### Calculated volume per atom, elastic constant C44 and bulk modulus of crystals with the Heusler structure

We calculated the volume per atom, elastic constant C44 and bulk modulus of 12 crystals with the Heusler structure at the PBEsol level with GPAW. The values are listed in the table below.

```
crystal  volume per atom (Å³)  C44 (GPa)  bulk modulus (GPa)
AlRu2W                 14.003      127.3                 277
LiAl2Ir                13.543      111.3                 145
LiAl2Rh                13.511      101.9                 127
Lu2MgGa                21.859       64.1                  62
Li2CdSi                15.427       54.6                  49
ScGaAg2                17.111       54.3                 107
YInCu2                 17.450       51.4                  99
Li2InAg                16.420       43.6                  45
KNa2P                  22.961       17.1                  25
KAg2Sb                 22.509       13.4                  49
CsNa2Bi                33.587        7.2                  17
CsNa2As                28.203        1.5                  21
```

- In most cases, a crystal whose volume per atom is larger has an elastic constant C44 that is lower.
- A comparison of Lu2MgGa and Li2InAg runs against this tendency. Lu2MgGa has the larger volume per atom of the two (21.859 Å³ against 16.420 Å³), while its elastic constant C44 (64.1 GPa) is higher than that of Li2InAg (43.6 GPa).
- Of the crystals listed, 3 contain sodium. Their volume per atom averages 28.250 Å³, whereas the remaining crystals average 16.870 Å³.
- CsNa2Bi shows the largest volume per atom of all entries, 33.587 Å³. At the other end of the range lies LiAl2Rh, with 13.511 Å³.